## Table: densities of states near the Fermi level of crystals that contain copper

Runs in the unnamed code with r2SCAN gave the densities of states near the Fermi level of the 16 crystals that contain copper listed in the table. The calculations started from structures already relaxed with PBE. The mean atomic mass was added from the formula and did not come from the calculations.

```json
[
  {"crystal": "CuAuSn4Bi4", "structure": "C2", "mean atomic mass (u)": 157, "DOS within 0.2 eV of the Fermi level (states/eV per atom)": 0.490},
  {"crystal": "CuAuSn8", "structure": "C222", "mean atomic mass (u)": 121, "DOS within 0.2 eV of the Fermi level (states/eV per atom)": 0.416},
  {"crystal": "CuAg5Sn2", "structure": "Immm", "mean atomic mass (u)": 105, "DOS within 0.2 eV of the Fermi level (states/eV per atom)": 0.308},
  {"crystal": "In4Cu", "structure": "I4/mmm", "mean atomic mass (u)": 105, "DOS within 0.2 eV of the Fermi level (states/eV per atom)": 0.383},
  {"crystal": "Cu3SbSe4", "structure": "I-42m", "mean atomic mass (u)": 79, "DOS within 0.2 eV of the Fermi level (states/eV per atom)": 0.330},
  {"crystal": "Cu2GeSe3", "structure": "Imm2", "mean atomic mass (u)": 73, "DOS within 0.2 eV of the Fermi level (states/eV per atom)": 0.148},
  {"crystal": "Co2CuPd", "structure": "P4mm", "mean atomic mass (u)": 72, "DOS within 0.2 eV of the Fermi level (states/eV per atom)": 0.635},
  {"crystal": "Cu3Se2", "structure": "P-42_1m", "mean atomic mass (u)": 70, "DOS within 0.2 eV of the Fermi level (states/eV per atom)": 0.858},
  {"crystal": "Al4CuIr", "structure": "R-3m", "mean atomic mass (u)": 61, "DOS within 0.2 eV of the Fermi level (states/eV per atom)": 0.328},
  {"crystal": "Nd2CuO4", "structure": "I4/mmm", "mean atomic mass (u)": 59, "DOS within 0.2 eV of the Fermi level (states/eV per atom)": 1.264},
  {"crystal": "MgHfCu2S4", "structure": "P-3m1", "mean atomic mass (u)": 57, "DOS within 0.2 eV of the Fermi level (states/eV per atom)": 0.461},
  {"crystal": "AlCu3", "structure": "Fm-3m", "mean atomic mass (u)": 54, "DOS within 0.2 eV of the Fermi level (states/eV per atom)": 0.265},
  {"crystal": "AlCu3", "structure": "Pmmn", "mean atomic mass (u)": 54, "DOS within 0.2 eV of the Fermi level (states/eV per atom)": 0.310},
  {"crystal": "InCuO2", "structure": "R3m", "mean atomic mass (u)": 53, "DOS within 0.2 eV of the Fermi level (states/eV per atom)": 0.379},
  {"crystal": "MgCu2SiS4", "structure": "P-3m1", "mean atomic mass (u)": 38, "DOS within 0.2 eV of the Fermi level (states/eV per atom)": 0.400},
  {"crystal": "NiCuF4", "structure": "Cmmm", "mean atomic mass (u)": 33, "DOS within 0.2 eV of the Fermi level (states/eV per atom)": 0.401}
]
```

In this table, knowing the mean atomic mass of a crystal said little about its density of states near the Fermi level. Of the crystals in the table, Nd2CuO4 had the highest density of states near the Fermi level (1.264 states/eV per atom) and Cu2GeSe3 the lowest density of states near the Fermi level (0.148 states/eV per atom). Cu2GeSe3 and Co2CuPd had nearly the same mean atomic mass (73 u and 72 u) but clearly different values of density of states near the Fermi level (0.148 states/eV per atom and 0.635 states/eV per atom).